# Crystals of three elements and their elastic constant C11 and minimum direct gap

The table lists 14 crystals of three elements. For each one it gives the elastic constant C11 and minimum direct gap. All values were calculated with r2SCAN+D3(BJ)-ATM in the unnamed code.

| crystal | structure | C11 (GPa) | minimum direct gap (eV) |
|---|---|---|---|
| SiGeO4 | P-42_1m | 392.5 | 4.04 |
| Mg2SeS | P-4m2 | 88.7 | 3.52 |
| ZrSiO4 | P-42_1m | 321.4 | 3.25 |
| Zn2SeS | P-4m2 | 126.6 | 2.21 |
| SnSeS | P3m1 | 120.8 | 1.78 |
| K2PdC2 | P-3m1 | 41.4 | 1.62 |
| MoTeSe | R3m | 153.2 | 1.37 |
| ZnCdSe2 | P-4m2 | 93.5 | 1.34 |
| Au2BrF | I4_1md | 33.0 | 1.15 |
| MoSeS | P-6m2 | 206.6 | 0.82 |
| HfTiS4 | P-3m1 | 151.6 | 0.72 |
| ZrTiS4 | P-3m1 | 145.9 | 0.67 |
| Ga3Sb2P | I-4m2 | 125.1 | 0.51 |
| Ga3Sb2As | I-4m2 | 118.2 | 0.37 |

Au2BrF has the lowest elastic constant C11 of all entries. SiGeO4 has the highest elastic constant C11. The elastic constant C11 does not tell you much about the minimum direct gap here. We see no clear trend. The elastic constant C11 of Zn2SeS is 126.6 GPa. That of Ga3Sb2P is 125.1 GPa, almost the same. Still, their minimum direct gap values differ clearly: 2.21 eV and 0.51 eV.